Here are 13 crystals of four elements with their bulk modulus and shear modulus. Every value was computed with PBEsol, and the runs were done in VASP 6.6.1.

| crystal | bulk modulus (GPa) | shear modulus (GPa) |
|---|---|---|
| Cd3HgTe2Se2 (P3m1) | 46.03 | 13.91 |
| NaSbTeSe (P2/m) | 34.47 | 19.77 |
| TaCu3Te3Se (R3m) | 38.11 | 24.16 |
| AlGaBiSb (P3m1) | 46.73 | 24.72 |
| AlGa2SbP2 (I-4m2) | 72.18 | 40.98 |
| LuYZnOs (F-43m) | 113.14 | 44.20 |
| MgIn4CdO8 (F-43m) | 140.87 | 51.06 |
| MgZnCdO3 (P-3m1) | 161.12 | 66.72 |
| InB4Sb4P (I-4) | 94.70 | 68.27 |
| Ba2TiPbO6 (P4mm) | 123.10 | 74.66 |
| AlNiCuIr (Pmmm) | 218.79 | 83.40 |
| CaGe2PbO6 (Fm-3m) | 185.88 | 118.84 |
| AlGaB2N4 (P3m1) | 249.18 | 139.82 |

- There is a general tendency for a higher shear modulus to come with a higher bulk modulus, with some exceptions.
- An exception to this trend shows up with MgIn4CdO8 and InB4Sb4P. Although MgIn4CdO8 has the higher bulk modulus of the two (140.87 GPa against 94.70 GPa), its shear modulus is lower, at 51.06 GPa against 68.27 GPa.
- The same happens with MgZnCdO3 and Ba2TiPbO6. Although MgZnCdO3 has the higher bulk modulus of the two (161.12 GPa versus 123.10 GPa), its shear modulus is lower, with 66.72 GPa for MgZnCdO3 against 74.66 GPa for Ba2TiPbO6.
- At the top of the range, the bulk modulus of AlGaB2N4 is highest, at 249.18 GPa. At the bottom sits NaSbTeSe, with 34.47 GPa.
- The 3 crystals that contain selenium have a mean bulk modulus of 39.54 GPa, compared with 140.57 GPa for the rest.

Whether all of these crystals can be made is not something calculations of this kind can answer. Some exist only on paper.